# Crystals that contain oxygen: calculated band gaps

The band gaps in this table belong to 15 crystals that contain oxygen and result from calculations with LDA in GPAW. All calculations use geometries relaxed beforehand with rev-vdW-DF2. The formula alone fixes the mean atomic mass, so this column does not come from the calculations.

```
crystal           band gap (eV)  mean atomic mass (u)
MoO3 (Cmcm)               0.000                 35.99
WMo2O6 (P3m1)             0.422                 52.41
AlBiO3 (P4mm)             1.773                 56.79
Cr4S3I4O (Pmm2)           0.000                 68.98
ZnSnO2 (P4mm)             1.446                 54.02
Si6O (P-31m)              0.000                 26.36
PbSeO3 (P2_1/m)           2.726                 66.83
CuBiO2 (Pma2)             0.956                 76.13
ZrSO (P3m1)               1.547                 46.43
Ca2TaBiO6 (Pmm2)          1.492                 56.61
SnSO4 (Pnma)              3.708                 35.79
WSi2GeO8 (I-42m)          1.128                 36.72
CuSnO2 (P4mm)             0.000                 53.56
CuO (P4/nmm)              0.000                 39.77
AgAu3O8 (Amm2)            0.000                 68.90
```

If you sort by band gap, the mean atomic masses come out with no clear pattern. These calculations do not tell us whether all of these crystals can be made. Some of them exist only on paper.